For 14 crystals that contain strontium we compute the formation energy and minimum direct gap with PBEsol, using VASP, and collect the results in the table below. The column of mean atomic masses follows from the formulas and owes nothing to the calculations.

| crystal | structure | formation energy (eV/atom) | mean atomic mass (u) | minimum direct gap (eV) |
|---|---|---|---|---|
| SrCaHfTiO6 | F-43m | -3.32 | 45.0 | 2.51 |
| Sr6SiSN2 | P4/mmm | -0.81 | 61.4 | 0.16 |
| SrW2O6 | C2/m | -2.44 | 61.3 | 1.32 |
| SrSc2ZrO6 | R32 | -3.33 | 36.5 | 3.12 |
| SrGa2S4 | Cccm | -1.19 | 50.8 | 2.65 |
| Sr2Cl2O | Cmmm | -2.52 | 52.4 | 3.75 |
| SrLa3As3S | P-6m2 | -1.36 | 95.1 | 0.95 |
| SrC2N2O2 | C2/c | -1.17 | 24.5 | 5.57 |
| SrCdSn2O6 | R3 | -1.92 | 53.3 | 1.79 |
| Sr2CaWO6 | Fm-3m | -2.83 | 49.5 | 2.84 |
| SrSnO3 | P6_3/mmc | -2.03 | 50.9 | 2.12 |
| SrPt2PbO6 | P-6m2 | -1.12 | 78.1 | 1.43 |
| SrMnO3 | I4/mcm | -2.39 | 38.1 | 0.43 |
| Sr6BiPN2 | Fm-3m | -0.89 | 79.4 | 0.29 |

SrC2N2O2 shows the largest minimum direct gap in the table (5.57 eV), while Sr6SiSN2 shows the smallest (0.16 eV). Crystals with a higher mean atomic mass mostly have a smaller minimum direct gap. One exception concerns Sr2Cl2O and SrMnO3: Sr2Cl2O has the higher mean atomic mass, 52.4 u compared with 38.1 u, but its minimum direct gap, 3.75 eV, is larger than the 0.43 eV of SrMnO3. SrLa3As3S and Sr6SiSN2 form a further exception. SrLa3As3S has the higher mean atomic mass (95.1 u against 61.4 u), but its minimum direct gap of 0.95 eV is larger than the 0.16 eV of Sr6SiSN2. For the 10 crystals that contain oxygen, the minimum direct gap averages 2.49 eV. The remaining crystals average 1.01 eV.

Calculations of this kind do not show whether all of these crystals can be made. Some of them exist only on paper.